# Crystals that contain tin and their densities of states near the Fermi level

For 9 crystals that contain tin, the densities of states near the Fermi level given below were obtained from PBEsol calculations carried out in SIESTA 5.4.2. The crystal structures used here had previously been relaxed with rev-vdW-DF2. The mean atomic mass is included for reference. It is derived from the formula rather than from the calculations.

<table>
<tr><th>crystal</th><th>structure</th><th>DOS within 0.2 eV of the Fermi level (states/eV per atom)</th><th>mean atomic mass (u)</th></tr>
<tr><td>SiSnC2</td><td>Pmm2</td><td>0.342</td><td>42.7</td></tr>
<tr><td>SnGeSiC</td><td>R3m</td><td>0.357</td><td>57.9</td></tr>
<tr><td>TiGeSnC</td><td>R3m</td><td>0.614</td><td>62.8</td></tr>
<tr><td>BeSnTeC</td><td>R3m</td><td>0.546</td><td>66.8</td></tr>
<tr><td>MoSnSe2S2</td><td>P2/m</td><td>0.574</td><td>72.8</td></tr>
<tr><td>WSnSe2S2</td><td>P2/m</td><td>0.398</td><td>87.4</td></tr>
<tr><td>ReSnSe2S2</td><td>P2/m</td><td>0.578</td><td>87.8</td></tr>
<tr><td>HfGeSnC</td><td>R3m</td><td>0.376</td><td>95.5</td></tr>
<tr><td>GeSnPbC</td><td>R3m</td><td>0.200</td><td>102.6</td></tr>
</table>

No crystal in the table exceeds the density of states near the Fermi level of TiGeSnC (0.614 states/eV per atom), and none falls below that of GeSnPbC (0.200 states/eV per atom). The mean atomic mass shows no systematic dependence on the density of states near the Fermi level for these crystals.